# Table of lattice parameter a, density and minimum direct gap, crystals of space group P2/m

9 crystals of space group P2/m are listed below with their lattice parameter a, density and minimum direct gap. All values were calculated with vdW-DF-C09 in SIESTA 5.4.2.

| crystal | a (Å) | density (g/cm³) | minimum direct gap (eV) |
|---|---|---|---|
| ScAlCu2O4 | 5.2708 | 4.820 | 2.2 |
| Mg6ZnCdO8 | 5.2807 | 4.673 | 2.7 |
| ScGaCu2O4 | 5.3575 | 5.337 | 1.5 |
| LuScIn2N4 | 5.6038 | 8.373 | 1.9 |
| HfPtS4 | 5.6229 | 7.072 | 0.8 |
| YScIn2N4 | 5.6275 | 6.792 | 2.0 |
| ScInCu2O4 | 5.6630 | 5.478 | 1.3 |
| ZrHfSe4 | 6.0729 | 6.626 | 0.4 |
| ScAgBr4 | 6.1593 | 4.769 | 1.3 |

Of all entries, ScAgBr4 shows the largest lattice parameter a (6.1593 Å) and ScAlCu2O4 the smallest lattice parameter a (5.2708 Å). Where the minimum direct gap is larger, the lattice parameter a is usually smaller.

One case against the trend: for YScIn2N4 the minimum direct gap is 2.0 eV and the lattice parameter a is 5.6275 Å, for ScGaCu2O4 the minimum direct gap is 1.5 eV and the lattice parameter a is 5.3575 Å. The larger minimum direct gap here comes with the larger lattice parameter a. ScAlCu2O4 5.2708 Å, ScGaCu2O4 5.3575 Å, ScInCu2O4 5.6630 Å: one element replaced down the group, the lattice parameter a up at each step. Averaged over the 4 crystals that contain oxygen, the lattice parameter a is 5.3930 Å. Averaged over the others, it is 5.8173 Å.

Caveat: makeability is not tested here, and some of these crystals exist only on paper.